# Computed volume per atom and density across crystals of space group Imm2

We calculate volume per atom and density for 7 crystals of space group Imm2 with SevenNet-0+D3(BJ), using SevenNet 0.13.0, and list them below. Unlike the other values, the mean atomic mass follows directly from the formula.

```
crystal,volume per atom (Å³),density (g/cm³),mean atomic mass (u)
NaLaZr2O6,13.66,5.4,44.0
ZnCd2O3,15.02,6.2,56.4
ZnCd2S3,23.20,4.6,64.4
ZrSiO4,24.11,2.1,30.6
Ga2InAs3,24.64,5.4,79.8
ZnCd2Se3,26.57,5.5,87.9
ZnCd2Te3,32.35,5.8,112.2
```

Crystals with a higher mean atomic mass tend to have a larger volume per atom as well. Compare ZnCd2O3 with ZrSiO4: the mean atomic mass of ZnCd2O3 is higher at 56.4 u (against 30.6 u), but its volume per atom of 15.02 Å³ is smaller than the 24.11 Å³ of ZrSiO4. Going down the group, each step increases the volume per atom: ZnCd2O3 15.02 Å³, ZnCd2S3 23.20 Å³, ZnCd2Se3 26.57 Å³, ZnCd2Te3 32.35 Å³.